A look at maximum gap near the Fermi level and outward shift of the neighbours in point defects in crystals that contain oxygen

Here 9 point defects in crystals that contain oxygen are set side by side by their maximum gap near the Fermi level and outward shift of the neighbours. Every value was computed with PBEsol using VASP.

| crystal | crystal structure | defect | max. gap near the Fermi level (eV) | mean outward shift of neighbours (Å) |
|---|---|---|---|---|
| Sc2GaInO6 | P-3m1 | O vacancy (next to 3 Ga and 1 Sc), cell of 29 atoms | 1.51 | 0.3 |
| Mg3ZnO4 | R-3m | Zn-on-Mg antisite (site 2 of 2), cell of 32 atoms | 3.08 | 0.0 |
| CaCdO2 | P4/mmm | Cd-on-Ca antisite, cell of 32 atoms | 0.30 | 0.0 |
| Ta3NbO10 | Amm2 | Ta vacancy (site 3 of 3), cell of 27 atoms | 1.37 | -0.2 |
| Mg2Ti3O8 | P6_3mc | Mg vacancy (6-fold site), cell of 25 atoms | 2.43 | 0.1 |
| MgO | wurtzite | Mg vacancy, cell of 35 atoms | 3.30 | 0.2 |
| HfTiO4 | P-42_1m | Hf vacancy, cell of 23 atoms | 2.23 | 0.2 |
| MnRh2O4 | spinel | O vacancy, cell of 27 atoms | 0.36 | -0.1 |
| SiO2 | C222_1 | O vacancy (site 3 of 3), cell of 35 atoms | 5.42 | -0.3 |

The maximum gap near the Fermi level spans a range from 0.30 eV for the Cd-on-Ca antisite in CaCdO2 up to 5.42 eV for the O vacancy in SiO2. The outward shift of the neighbours and the maximum gap near the Fermi level show no clear connection in this table.